Density of states near the Fermi level and work function of films with (11-20) faces

Listed below are 10 films with (11-20) faces together with their density of states near the Fermi level and work function, each obtained from an RPBE calculation in VASP 6.6.1. The crystal structures were relaxed beforehand with PBE, a different method from the one used for the values here.

| crystal | crystal structure | film | DOS within 0.2 eV of the Fermi level (states/eV per atom) | work function (eV) |
|---|---|---|---|---|
| BaSi2(11-20) | CdI2 type | 6.1 Å | 0.578 | 3.11 |
| Al(11-20) | – | 10 Å, Al at the surface | 0.499 | 3.99 |
| NbN(11-20) | WC type | 4.4 Å | 0.883 | 3.65 |
| MoP(11-20) | WC type | 9.7 Å | 0.885 | 4.42 |
| CoAg(11-20) | WC type | 4.1 Å | 0.942 | 4.19 |
| CoRh(11-20) | WC type | 8.0 Å | 1.327 | 4.23 |
| Li3GaIn(11-20) | – | 9 Å, In at the surface | 0.304 | 3.70 |
| Li6Ga2InHg(11-20) | – | 9 Å, Hg at the surface | 0.373 | 3.56 |
| Ti2BrN(11-20) | P-6m2 | 9.3 Å | 0.801 | 3.63 |
| MnFeTe2(11-20) | P-3m1 | 8.3 Å | 0.998 | 4.57 |

- Crystals with a larger work function tend, on the whole, to have a higher density of states near the Fermi level as well.
- One departure from the trend involves Li3GaIn(11-20) and BaSi2(11-20). The work function is 3.70 eV for Li3GaIn(11-20) and 3.11 eV for BaSi2(11-20), whereas the density of states near the Fermi level is 0.304 states/eV per atom and 0.578 states/eV per atom respectively, so the density of states near the Fermi level of Li3GaIn(11-20) is lower despite its larger work function.
- In terms of work function, MnFeTe2(11-20) (4.57 eV) and BaSi2(11-20) (3.11 eV) mark the two ends of the range.